## Crystals of space group Fm-3m that contain oxygen: band gap, density of states near the Fermi level and lattice parameter a

Here we report the band gap, density of states near the Fermi level and lattice parameter a for 8 crystals of space group Fm-3m that contain oxygen, all calculated with r2SCAN using the unnamed plane-wave code.

| crystal | band gap (eV) | DOS within 0.2 eV of the Fermi level (states/eV per atom) | a (Å) |
|---|---|---|---|
| LiOsSi2O6 | 0.00 | 0.280 | 7.5923 |
| KBaV2O6 | 0.00 | 0.227 | 7.7139 |
| Sc6Al2O | 0.00 | 1.009 | 8.8284 |
| LiOsSn2O6 | 0.00 | 0.297 | 7.8030 |
| Sr2MnMoO6 | 0.00 | 0.325 | 7.9272 |
| Sc6Ga2O | 0.00 | 1.039 | 8.7407 |
| CaLaTa2O6 | 0.00 | 0.331 | 8.0418 |
| LiOsPb2O6 | 0.00 | 0.313 | 7.8901 |

The data show a tendency for the density of states near the Fermi level to follow the lattice parameter a, so crystals with a larger lattice parameter a mostly show a higher density of states near the Fermi level. KBaV2O6 and LiOsSi2O6 run against this tendency: KBaV2O6 has the larger lattice parameter a (7.7139 Å against 7.5923 Å), yet its density of states near the Fermi level is lower (0.227 states/eV per atom against 0.280 states/eV per atom).